**Computed band gap, density and mean nearest-neighbour distance for crystals of space group R32**

Listed here are 11 crystals of space group R32 together with their band gap, density and mean nearest-neighbour distance, which were computed with PBE using VASP 6.6.1. The column of mean atomic masses is taken from the formulas and does not come from the calculations.

| crystal | mean atomic mass (u) | band gap (eV) | density (g/cm³) | mean nearest-neighbour distance (Å) |
|---|---|---|---|---|
| LaGa3B4O12 | 29.2 | 4.2 | 4.7 | 1.522 |
| LaAl2BO6 | 30.0 | 2.9 | 4.8 | 1.715 |
| YAl5N6 | 25.7 | 2.1 | 3.8 | 1.935 |
| AlGaS3 | 38.6 | 1.4 | 3.5 | 2.406 |
| LaGa2BO6 | 38.5 | 1.2 | 5.7 | 1.755 |
| YTlO3 | 68.3 | 1.0 | 7.5 | 2.246 |
| CeSc2PbO6 | 53.3 | 0.9 | 6.5 | 2.144 |
| Sc2TiAlO6 | 26.1 | 0.4 | 3.6 | 1.874 |
| HgPbO3 | 91.2 | 0.0 | 9.9 | 2.244 |
| Ba2Au3Bi3O8 | 101.3 | 0.0 | 9.7 | 2.338 |
| LaTi2BiO6 | 54.0 | 0.0 | 7.2 | 2.104 |

In general, a higher mean atomic mass goes along with a smaller band gap in this set. This is not without exceptions. AlGaS3, whose mean atomic mass of 38.6 u is higher than that of Sc2TiAlO6 (26.1 u), has a band gap of 1.4 eV, which is larger than the 0.4 eV of Sc2TiAlO6.

The band gaps obtained with PBE are, as a rule, smaller than those found by measurement.